Films with (001) faces that contain silver: density of states near the Fermi level and mean nearest-neighbour distance

We calculated the density of states near the Fermi level and mean nearest-neighbour distance of 11 films with (001) faces that contain silver. The method was PBE, and the program was GPAW.

| crystal | crystal structure | film | DOS within 0.2 eV of the Fermi level (states/eV per atom) | mean nearest-neighbour distance (Å) |
|---|---|---|---|---|
| Cs2AgF4(001) | I4/mmm | 14.8 Å | 0.46 | 2.47 |
| AgAs2(001) | Pnnm | 9.1 Å | 0.41 | 2.54 |
| Ni2AgAu2(001) | – | 7 Å, Ni at the surface | 1.28 | 2.56 |
| Al2CuAg2(001) | – | 9 Å, Ag at the surface | 0.31 | 2.65 |
| Li2AgAu2(001) | – | 7 Å, Li at the surface | 0.28 | 2.68 |
| Sc3Cu2Ag4(001) | – | 14 Å, Cu at the surface | 0.78 | 2.82 |
| Sc3Ag4Au2(001) | – | 14 Å, Au at the surface | 0.71 | 2.87 |
| Ti2Ag(001) | – | 12 Å, Ag at the surface | 1.16 | 2.88 |
| InAg2(001) | – | 7 Å, Ag at the surface | 0.31 | 2.90 |
| ScAg2(001) | – | 14 Å, Ag at the surface | 0.72 | 2.93 |
| Cd3Ag2(001) | – | 11 Å, Ag at the surface | 0.29 | 2.94 |

Knowing the mean nearest-neighbour distance of a crystal in this table does not help predict its density of states near the Fermi level. In mean nearest-neighbour distance, Sc3Ag4Au2(001) and Ti2Ag(001) are almost the same, with 2.87 Å and 2.88 Å. In density of states near the Fermi level, they differ markedly, with 0.71 states/eV per atom and 1.16 states/eV per atom. Of all crystals listed, Cd3Ag2(001) has the largest mean nearest-neighbour distance (2.94 Å). Cs2AgF4(001) has the smallest mean nearest-neighbour distance (2.47 Å).